The band gap, density of states near the Fermi level and mean nearest-neighbour distance of 10 crystals that contain selenium were calculated with PBE in CP2K, and the results are collected in the following table. Only the mean atomic mass does not stem from the calculations, since the formula already determines it.

| crystal | structure | band gap (eV) | DOS within 0.2 eV of the Fermi level (states/eV per atom) | mean nearest-neighbour distance (Å) | mean atomic mass (u) |
|---|---|---|---|---|---|
| CdHgPbSe3 | P-6 | 0.0 | 0.6 | 2.8932 | 126.2 |
| CaOsSeO2 | P4/mmm | 0.0 | 0.4 | 2.2624 | 68.3 |
| MgHgPbSe3 | P-6 | 0.0 | 0.6 | 2.8517 | 111.5 |
| InTlSeS | P4/mmm | 0.0 | 0.5 | 2.9382 | 107.6 |
| AuBSe2 | P3m1 | 0.0 | 0.3 | 2.2789 | 91.4 |
| Li2TaNbSe6 | R-3 | 0.0 | 0.1 | 2.5905 | 76.2 |
| WSe3 | ReO3 type | 0.0 | 0.7 | 2.4719 | 105.2 |
| PtSe | rock salt | 0.0 | 0.5 | 2.6530 | 137.0 |
| HfSnSe4 | R-3m | 0.0 | 0.4 | 2.8037 | 102.2 |
| MoSeO6 | P4/mmm | 0.0 | 0.6 | 1.8979 | 33.9 |

If we order the crystals by mean nearest-neighbour distance, the mean atomic mass mostly increases along the list, so a larger mean nearest-neighbour distance tends to come with a higher mean atomic mass. InTlSeS and PtSe go against this tendency. InTlSeS has the larger mean nearest-neighbour distance (2.9382 Å against 2.6530 Å), yet its mean atomic mass is lower: 107.6 u against 137.0 u. The mean nearest-neighbour distance is largest for InTlSeS, at 2.9382 Å, and smallest for MoSeO6, at 1.8979 Å.